Formation energies calculated for crystals of space group R3m

Calculations with PBE+D3(BJ), run in Quantum ESPRESSO, gave the formation energies of 19 crystals of space group R3m, which are listed in the table. The mean atomic mass was taken from the chemical formula and was not calculated.

| crystal | mean atomic mass (u) | formation energy (eV/atom) |
|---|---|---|
| RbNaCl2O8 | 25.6 | -0.6016 |
| ZnCdSeS | 72.2 | -0.6735 |
| As2Te2Se | 96.8 | -0.0362 |
| Al4Se3S | 47.1 | -0.7139 |
| LiGaNCl | 31.5 | -0.9211 |
| AlInO3 | 38.0 | -1.9250 |
| GaInSe2 | 85.6 | -0.4937 |
| BiAsTeSe2 | 113.9 | -0.1595 |
| LiSbNF | 40.4 | -1.1034 |
| GeSnP2 | 63.3 | 0.0820 |
| CuBiAsCl | 95.7 | -0.1707 |
| BiSb | 165.4 | -0.0060 |
| In4Te3S3 | 93.8 | -0.3836 |
| LiAsNF | 28.7 | -1.1315 |
| AlGa3Ag4Se4O4 | 65.5 | -0.6153 |
| AlInCdS4 | 54.6 | -0.7886 |
| BiSb3Te5Se | 129.1 | -0.1781 |
| Sb3AsTe4Se2 | 110.9 | -0.1098 |
| GaSbTe2Se | 105.1 | -0.2067 |

Of the crystals in the table, GeSnP2 had the highest formation energy, at 0.0820 eV/atom, and AlInO3 the lowest formation energy, at -1.9250 eV/atom. A higher mean atomic mass tended to go with a higher formation energy in this set. Comparing GaSbTe2Se with GeSnP2 went against the tendency: the mean atomic mass of GaSbTe2Se was higher (105.1 u against 63.3 u), yet its formation energy was lower (-0.2067 eV/atom against 0.0820 eV/atom). The tendency was also broken by LiSbNF and RbNaCl2O8. At 40.4 u, the mean atomic mass of LiSbNF was higher than the 25.6 u of RbNaCl2O8, but the formation energy of LiSbNF, at -1.1034 eV/atom, was lower than the -0.6016 eV/atom found for RbNaCl2O8. The 3 crystals that contain lithium had a mean formation energy of -1.0520 eV/atom, against -0.4363 eV/atom for the remaining crystals. Whether all of these crystals can be made was not settled by these calculations. Some of them exist only on paper.